Calculations with r2SCAN in the unnamed code give the effective electron mass, band gap and effective hole mass of the 8 crystals of three elements listed below. The structures used here come from an earlier relaxation with PBE+D3(BJ). The column of mean atomic masses is derived from the formulas rather than computed.

```
crystal    structure  electron mass (mₑ)  band gap (eV)  mean atomic mass (u)  hole mass (mₑ)
AlB3P4         P-6m2                 0.3            0.6                 22.91             0.6
Al2SeS         P-6m2                 0.5            1.5                 41.25             0.5
TaSbF8          P2/m                 1.2            2.6                 45.47             1.3
LiBiO2          P4mm                 0.4            1.8                 61.98             0.7
In2SeS         P-3m1                 0.1            1.0                 85.17             0.3
Ir2Br3Cl3         Pm                 1.2            1.5                 91.31             2.3
WSeS           P-6m2                 0.6            0.7                 98.29             0.8
WSeS           P-3m1                 0.5            0.8                 98.29             0.7
```

Crystals with a larger effective electron mass mostly have a larger effective hole mass as well. The tendency does not hold for Al2SeS and LiBiO2. The effective electron mass of Al2SeS is larger (0.5 mₑ against 0.4 mₑ), but its effective hole mass is smaller (0.5 mₑ against 0.7 mₑ). The 4 crystals that contain sulfur have a mean effective hole mass of 0.6 mₑ, the others one of 1.2 mₑ.